**Computed longitudinal speed of sound, transverse speed of sound and Poisson's ratio for crystals that contain nitrogen**

For 13 crystals that contain nitrogen, the table gives the longitudinal speed of sound, transverse speed of sound and Poisson's ratio, all calculated in the unnamed code at the r2SCAN level.

| crystal | longitudinal speed of sound (km/s) | transverse speed of sound (km/s) | Poisson's ratio |
|---|---|---|---|
| In2PN (P-4m2) | 5.09 | 2.633 | 0.32 |
| GaIn2N3 (P3m1) | 6.01 | 3.149 | 0.31 |
| Al5GaAs3N3 (P3m1) | 6.62 | 3.607 | 0.29 |
| AlGa3In2N6 (P31m) | 6.99 | 3.864 | 0.28 |
| Al5AsP3N (Imm2) | 7.80 | 4.421 | 0.26 |
| ScIn3N4 (Pm-3m) | 6.78 | 3.914 | 0.25 |
| WPN (P3m1) | 6.73 | 3.885 | 0.25 |
| Sr3GaN3 (P6_3/m) | 5.13 | 2.980 | 0.25 |
| HfNbCN (P4/mmm) | 7.09 | 4.178 | 0.23 |
| Ta5V3N8 (Amm2) | 7.28 | 4.293 | 0.23 |
| Zr3AlN (Cmcm) | 6.79 | 4.043 | 0.23 |
| TaNbN2 (Pc) | 7.71 | 4.714 | 0.20 |
| HfTiCN (P4/mmm) | 7.52 | 4.613 | 0.20 |

Crystals with a higher transverse speed of sound tend to have a higher longitudinal speed of sound as well. Not every pair fits. The transverse speed of sound of ScIn3N4 is higher than that of AlGa3In2N6 (3.914 km/s against 3.864 km/s), and still the longitudinal speed of sound of ScIn3N4 is lower (6.78 km/s against 6.99 km/s). Among these, Al5AsP3N has the highest longitudinal speed of sound (7.80 km/s) and In2PN has the lowest longitudinal speed of sound (5.09 km/s).